For 6 crystals of the CsCl type, I calculated the minimum direct gap and lattice parameter a with SCAN in VASP, and the results are in the table below. As for the mean atomic mass, that is taken from the formula rather than calculated.

```
crystal	minimum direct gap (eV)	mean atomic mass (u)	a (Å)
TlBr	2.25	142	3.978
CsI	4.57	130	4.597
TlCl	2.43	120	3.820
CsBr	5.21	106	4.301
AgBr	2.07	94	3.552
LiI	2.88	67	3.884
```

There is a tendency for a larger lattice parameter a to come with a larger minimum direct gap. Compare TlBr with TlCl. The lattice parameter a of TlBr is larger (3.978 Å against 3.820 Å), and still its minimum direct gap of 2.25 eV is smaller than that of TlCl, which is 2.43 eV. In terms of minimum direct gap, the range runs from 2.07 eV for AgBr up to 5.21 eV for CsBr.